# Results for crystals of space group R3m: bulk modulus and c-axis thermal expansion coefficient at 300 K

This entry gives the calculated bulk modulus and c-axis thermal expansion coefficient at 300 K for 11 crystals of space group R3m, obtained with PBEsol in Quantum ESPRESSO. The formula gives the mean atomic mass directly. It is not an outcome of the calculations.

```
crystal  mean atomic mass (u)  bulk modulus (GPa)  c-axis thermal expansion coefficient at 300 K (×10⁻⁶/K)
AlN                      20.5               201.8                                                     3.00
GeTe                    100.1                44.2                                                     8.04
ZnBeS2                   34.6                86.4                                                     6.12
AlBN2                    16.5               252.8                                                     0.46
AlBAs2                   46.9                90.5                                                     3.27
GaAlN2                   31.2               195.3                                                     3.55
GaAlAs2                  61.6                70.7                                                     5.23
KNbO3                    36.0               134.8                                                     2.47
GaInN2                   53.1               155.5                                                     3.13
MgGeN2                   31.2               137.8                                                     4.26
CdGeN2                   53.3               130.0                                                     1.38
```

Crystals with a higher mean atomic mass tend to have a lower bulk modulus, though not in every case. One exception involves GaInN2 and ZnBeS2. The mean atomic mass of GaInN2 (53.1 u) exceeds that of ZnBeS2 (34.6 u), while its bulk modulus (155.5 GPa) is higher than that of ZnBeS2 (86.4 GPa). The mean bulk modulus is 178.9 GPa for the 6 crystals that contain nitrogen and 85.3 GPa for all other entries.